The table covers 10 crystals of space group P4/nmm. Their maximum atomic spin moment and density of states near the Fermi level were obtained from calculations with PBE in FLEUR. Geometries were taken from a prior relaxation with PBEsol. Mean atomic masses are taken from the chemical formula, not calculated.

```
crystal  mean atomic mass (u)  max. spin moment of an atom (μB)  DOS within 0.2 eV of the Fermi level (states/eV per atom)
CeZnSbO                  85.8                             0.856                                                      1.366
LaTiGe                   86.5                             0.173                                                      1.220
VMnAs                    60.3                             2.498                                                      1.076
VNiPd                    72.0                             0.742                                                      0.994
CoCu                     61.2                             1.510                                                      0.911
YMnGa                    71.2                             2.469                                                      0.897
YMnSi                    57.3                             1.953                                                      0.772
BaMnPF                   60.6                             1.287                                                      0.600
LaCrAsO                  70.5                             2.153                                                      0.351
LaCoAsO                  72.2                             0.513                                                      0.320
```

The maximum atomic spin moment ranges from 0.173 μB for LaTiGe to 2.498 μB for VMnAs. Where the maximum atomic spin moment is larger, the mean atomic mass is usually lower. YMnGa and BaMnPF do not follow this: YMnGa has the larger maximum atomic spin moment (2.469 μB against 1.287 μB), but its mean atomic mass is higher (71.2 u against 60.6 u).

These calculations do not show whether all of these crystals can be made. Some exist only on paper.